Young's modulus and density of crystals that contain barium

Here are calculated values for 8 crystals that contain barium, covering Young's modulus and density, obtained with SevenNet-0 using SevenNet.

```json
[
  {"crystal": "BaSrCuWO6", "structure": "I-4", "Young's modulus (GPa)": 112, "density (g/cm³)": 6.951},
  {"crystal": "BaSrI2F2", "structure": "P2_1/m", "Young's modulus (GPa)": 17, "density (g/cm³)": 4.026},
  {"crystal": "Ba8ZrHfO12", "structure": "R-3", "Young's modulus (GPa)": 94, "density (g/cm³)": 6.169},
  {"crystal": "Ba6SiGeI4", "structure": "Fdd2", "Young's modulus (GPa)": 21, "density (g/cm³)": 4.340},
  {"crystal": "BaSr2PbHF7", "structure": "Pm", "Young's modulus (GPa)": 61, "density (g/cm³)": 5.025},
  {"crystal": "BaHf2PbO6", "structure": "P4/mmm", "Young's modulus (GPa)": 222, "density (g/cm³)": 9.070},
  {"crystal": "Ba4Zr2TiNbO12", "structure": "I4/mmm", "Young's modulus (GPa)": 209, "density (g/cm³)": 6.060},
  {"crystal": "BaSrHf2O6", "structure": "Fm-3m", "Young's modulus (GPa)": 246, "density (g/cm³)": 7.750}
]
```

The Young's modulus is highest for BaSrHf2O6, at 246 GPa, and lowest for BaSrI2F2, at 17 GPa. There is a general tendency for the Young's modulus to be higher where the density is higher, with some exceptions.

One pair that goes against the trend is BaSrCuWO6 and Ba4Zr2TiNbO12. The density is 6.951 g/cm³ for BaSrCuWO6 and 6.060 g/cm³ for Ba4Zr2TiNbO12, while the Young's modulus is 112 GPa and 209 GPa, so the Young's modulus of BaSrCuWO6 is lower despite its higher density. Ba8ZrHfO12 and Ba4Zr2TiNbO12 are close in density (6.169 g/cm³ compared with 6.060 g/cm³) while their Young's modulus values, 94 GPa and 209 GPa, are well apart.

These results do not show whether each crystal can be made in practice, and some of them exist only on paper.